We ran PBEsol calculations in VASP 6.6.1 for 7 crystals that contain hydrogen. The table shows the resulting volume per atom and density. The mean atomic mass is taken from the formula. It is not a result of the calculations.

```
crystal,volume per atom (Å³),mean atomic mass (u),density (g/cm³)
Sr2H3I (P-3m1),18.98,50.86,4.5
SnH2 (P2_1),14.90,40.24,4.5
GeSnH6 (I4/m),13.14,24.67,3.1
KAsH6 (R-3m),11.44,15.01,2.2
InSbH6 (Amm2),10.76,30.33,4.7
NaInH4 (F-43m),9.73,23.64,4.0
NiH3 (P6_3/mmc),6.53,15.43,3.9
```

Of all crystals in the table, InSbH6 has the highest density (4.7 g/cm³). KAsH6 has the lowest density (2.2 g/cm³). Crystals with a higher mean atomic mass tend to have a higher density as well. Not all crystals follow it. Sr2H3I has a higher mean atomic mass than InSbH6, 50.86 u versus 30.33 u. Its density, however, is lower: 4.5 g/cm³ versus 4.7 g/cm³. Density is the mean atomic mass over the volume per atom. For Sr2H3I the volume per atom is 18.98 Å³. For InSbH6 it is 10.76 Å³. The extra room makes Sr2H3I less dense, although its atoms are heavier.